This entry collects distance to the site's neighbours and density of states near the Fermi level for 13 point defects in crystals that contain arsenic. The values come from r2SCAN calculations carried out in VASP.

```
crystal       crystal structure                                               defect  mean distance to neighbours (Å)  DOS within 0.4 eV of the Fermi level (states/eV per atom)
SrCo2As2                 I4/mmm                                               25% Si                            2.238                                                      0.517
Al3Ga3As2PN3               P31m                           Zn-doped, cell of 36 atoms                            2.250                                                      0.123
LaRhAs                   I4_1md                                               25% Si                            2.318                                                      0.527
NiAs2                      Pnnm                           Cu-doped, cell of 24 atoms                            2.441                                                      0.363
PdAs2                      Pa-3                           Se-doped, cell of 24 atoms                            2.530                                                      0.231
Ga2SbAs                     R3m                           Al-doped, cell of 28 atoms                            2.560                                                      0.018
Ba2Pd4BiAs3                I4mm                                             12.5% Cu                            2.563                                                      0.341
PtAs                  NiAs type                                               25% Ge                            2.598                                                      0.421
Nb2AsP                       Cm                                             16.7% Hf                            2.642                                                      0.461
GaIn2SbAs2                 P3m1                                               25% Sn                            2.673                                                      0.179
CdPd5As                  P4/mmm                                               20% Zn                            2.826                                                      0.334
YCuAsP                   P4/nmm                           Zr-doped, cell of 32 atoms                            2.971                                                      0.166
LaSb2As3                   Amm2  16.7% Sn, +1.5% biaxial strain in the (10-10) plane                            3.041                                                      0.395
```

In this table there is no clear relation between the density of states near the Fermi level and the distance to the site's neighbours. LaSb2As3 with 16.7% Sn has the largest distance to the site's neighbours in the table, at 3.041 Å, while SrCo2As2 with 25% Si has the smallest, at 2.238 Å.